Calculated maximum atomic spin moment, ionisation energy, electron affinity and mean nearest-neighbour distance of sheets that contain chromium

Below are 14 sheets that contain chromium with their maximum atomic spin moment, ionisation energy, electron affinity and mean nearest-neighbour distance, each calculated with rev-vdW-DF2 using VASP.

```
crystal,form,max. spin moment of an atom (μB),ionisation energy (eV),electron affinity (eV),mean nearest-neighbour distance (Å)
CrGeTe3,single layer,3.0,5.1,4.83,2.6065
CrSiTe3,single layer,3.0,5.1,4.70,2.5361
CrBrO,2 layers,2.8,5.4,4.94,2.1400
CrPSe4,single layer,2.8,5.4,5.29,2.2863
TiCrCl6,2 layers,3.0,5.4,5.33,2.3689
CrAgP2Se6,2 layers,2.9,5.4,4.71,2.3262
CrClO,2 layers,2.8,5.8,5.17,2.0907
CrPS4,2 layers,2.8,5.8,5.25,2.1148
Cr3AlCl4O4,single layer,2.8,5.8,4.96,2.0729
CrSBr,2 layers,2.9,5.9,5.54,2.4216
CrGaS2Br2,single layer,2.8,6.1,5.64,2.4521
CrBr3,2 layers,2.9,6.3,4.91,2.5025
CrFeBr6,single layer,3.7,6.5,6.37,2.5078
CrCl3,single layer,2.8,6.8,4.99,2.3422
```

The maximum atomic spin moment and the mean nearest-neighbour distance mostly rise together: a larger maximum atomic spin moment usually comes with a larger mean nearest-neighbour distance. CrAgP2Se6 runs against this trend. Its maximum atomic spin moment is larger than that of CrGaS2Br2 (2.9 μB against 2.8 μB), yet its mean nearest-neighbour distance is smaller (2.3262 Å against 2.4521 Å). The mean nearest-neighbour distance ranges from 2.0729 Å for Cr3AlCl4O4 to 2.6065 Å for CrGeTe3.